# Indium-doped crystals: substitution energy, change in volume per atom and distance to the site's neighbours

Here we report the substitution energy, change in volume per atom and distance to the site's neighbours for 9 indium-doped crystals, all calculated with PET-MAD-S 1.6 using UPET.

| crystal | crystal structure | defect | substitution energy (eV) | change in volume (%) | mean distance to neighbours (Å) |
|---|---|---|---|---|---|
| PdRuSi4 | R-3m | In-doped, cell of 24 atoms | 0.837 | 2.820 | 2.77 |
| Al3GaP2N2 | P3m1 | In-doped, cell of 32 atoms | 0.489 | 1.963 | 2.20 |
| MgZnO2 | P3m1 | In-doped, cell of 32 atoms | 3.505 | 1.906 | 2.08 |
| Zn5Te3Se2 | R3m | In-doped, cell of 30 atoms | 0.599 | 1.875 | 2.78 |
| Zr5TaGe4 | P4/m | In-doped, cell of 30 atoms | 1.632 | 1.590 | 2.87 |
| MgAg | CsCl type | In-doped, cell of 32 atoms | 0.207 | 0.615 | 2.91 |
| Au | hcp | In-doped, cell of 36 atoms | −0.512 | 0.519 | 2.95 |
| Cd | hcp | In-doped, cell of 36 atoms | 0.167 | 0.297 | 3.20 |
| Ti | fcc | In-doped, cell of 27 atoms | −1.151 | −0.408 | 2.97 |

The distance to the site's neighbours and the substitution energy tend to move in opposite directions: a larger distance to the site's neighbours usually comes with a lower substitution energy. The tendency does not hold for In-doped Zr5TaGe4 and In-doped Al3GaP2N2. Although In-doped Zr5TaGe4 has a larger distance to the site's neighbours (2.87 Å, against 2.20 Å for In-doped Al3GaP2N2), its substitution energy of 1.632 eV is higher than the 0.489 eV of In-doped Al3GaP2N2. At 3.505 eV, the substitution energy of In-doped MgZnO2 is the highest in the table. In-doped Ti sits at the other end with −1.151 eV.

The data set treats every defect as neutral and takes the pure elements as the source and sink of exchanged atoms.